The minimum optical phonon frequency, lattice parameter a and maximum zone-centre phonon frequency without LO shift of 7 crystals with the Heusler structure that contain platinum were computed with LAMMPS 22 Jul 2025, using EAM, and are shown in the following table.

```
crystal,min. optical phonon at Γ (cm⁻¹),a (Å),"max. phonon at Γ, no LO shift (cm⁻¹)"
Al2CoPt,129,6.032,261.24
AlCu2Pt,159,5.895,295.15
Al2NiPt,128,6.038,257.94
FePd2Pt,150,6.029,219.76
TiNi2Pt,155,5.948,287.02
CuAgPt2,106,6.129,166.66
FeNi2Pt,189,5.690,268.61
```

The minimum optical phonon frequency ranges from 106 cm⁻¹ for CuAgPt2 to 189 cm⁻¹ for FeNi2Pt. The order of the crystals by lattice parameter a is the exact reverse of their order by minimum optical phonon frequency.